### Crystals of space group R-3m that contain tellurium: volume per atom, formation energy and density

This table gives volume per atom, formation energy and density for 11 crystals of space group R-3m that contain tellurium. None of these values are measured. They come from MACE-MPA-0 calculations carried out in MACE.

```
crystal     volume per atom (Å³)  formation energy (eV/atom)  density (g/cm³)
Pb5Te2Se3                   32.2                       −0.51              7.9
Pb2TeSe                     32.8                       −0.50              7.9
ZnPb3Te4                    32.2                       −0.35              7.7
Pb5TeSe2S2                  30.0                       −0.52              7.7
ZnPbTe2                     29.2                       −0.29              7.5
CdSnTe2                     30.7                       −0.33              6.6
LaTlTe2                     38.9                       −1.19              6.4
Sn2TeSe                     30.1                       −0.37              6.1
Sn5Te2Se3                   29.6                       −0.38              6.1
Ge5Te2Se3                   24.3                       −0.17              5.8
NaSbTe2                     32.4                       −0.48              5.1
```

Crystals with a larger volume per atom mostly have a lower formation energy, though this is a tendency and not a strict rule. The trend does not hold for ZnPb3Te4 and Pb5TeSe2S2. The volume per atom is 32.2 Å³ for ZnPb3Te4 and 30.0 Å³ for Pb5TeSe2S2, while the formation energy is −0.35 eV/atom and −0.52 eV/atom respectively, so the formation energy of ZnPb3Te4 is higher. The series Ge5Te2Se3 24.3 Å³, Sn5Te2Se3 29.6 Å³, Pb5Te2Se3 32.2 Å³ replaces one element by the next one down its group each time. The volume per atom goes up at each step. The volume per atom ranges from 24.3 Å³ for Ge5Te2Se3 to 38.9 Å³ for LaTlTe2.